# Crystals that contain calcium: band gap and effective electron mass

Calculated values (r2SCAN, VASP 6.6.1) of the band gap and effective electron mass for 11 crystals that contain calcium follow.

| crystal | structure | band gap (eV) | electron mass (mₑ) |
|---|---|---|---|
| CaMg2SbN | P4/mmm | 0.465 | 0.10 |
| CaZnHgS3 | P3m1 | 1.159 | 0.16 |
| Ca2AuP | Heusler | 0.577 | 0.17 |
| Ba4CaSn5O15 | P4/mmm | 1.623 | 0.21 |
| CaMg2CdTe4 | Cm | 2.287 | 0.21 |
| CaAg2SiS4 | I222 | 0.912 | 0.29 |
| Ca3SeO2 | P-3m1 | 1.740 | 0.50 |
| BaCaHf2O6 | I4mm | 4.266 | 0.61 |
| CaSiF6 | Fm-3m | 8.301 | 0.63 |
| SrCaZr2O6 | I-42m | 4.322 | 0.88 |
| BaCaZrHfO6 | I-4 | 4.425 | 0.91 |

Band gap and effective electron mass tend to rise together in this table. An exception: Ba4CaSn5O15, with band gap 1.623 eV, has an effective electron mass of 0.21 mₑ, while CaAg2SiS4, with band gap 0.912 eV, has 0.29 mₑ. So Ba4CaSn5O15 has the larger band gap, but its effective electron mass is smaller. Of all entries, CaSiF6 has the largest band gap, at 8.301 eV, and CaMg2SbN the smallest, at 0.465 eV.